**Distance to the site's neighbours and change in volume per atom of point defects in crystals that contain gallium**

The distance to the site's neighbours and change in volume per atom of 11 point defects in crystals that contain gallium are tabulated below. I obtained them from calculations with PET-OMat-S, carried out in UPET 0.3.1.

| crystal | crystal structure | defect | mean distance to neighbours (Å) | change in volume (%) |
|---|---|---|---|---|
| Ga5In3Sb8 | Pm | Sn-doped, cell of 32 atoms | 2.90 | 1.821 |
| AlGa5Ru6 | Pmmm | 16.7% Cu | 2.70 | 0.119 |
| AlGaInP3 | Imm2 | Se-doped, cell of 30 atoms | 2.63 | 1.018 |
| AlGa2In2P5 | Cm | Mg-doped, cell of 30 atoms | 2.52 | −0.304 |
| BaGa4Cu3 | P4/mmm | 8.33% Co | 2.49 | −1.125 |
| Ga2Pt | antifluorite | Si-doped, cell of 24 atoms | 2.48 | −0.712 |
| Ga6AsP5 | Pm | 8.33% Ge | 2.41 | 0.336 |
| GaCuSe2 | I-42d | 25% As, +1.2% biaxial strain in the (001) plane | 2.41 | −0.211 |
| Zn3Ga2O6 | R3m | 5.56% N | 2.03 | 0.294 |
| GaN | Cmc2_1 | Zn-doped, −1.2% biaxial strain in the (11-20) plane, cell of 32 atoms | 2.02 | 0.371 |
| Al4GaInN6 | P3m1 | Ti-doped, cell of 48 atoms | 1.95 | 0.760 |

I see no clear relation between change in volume per atom and distance to the site's neighbours in this table.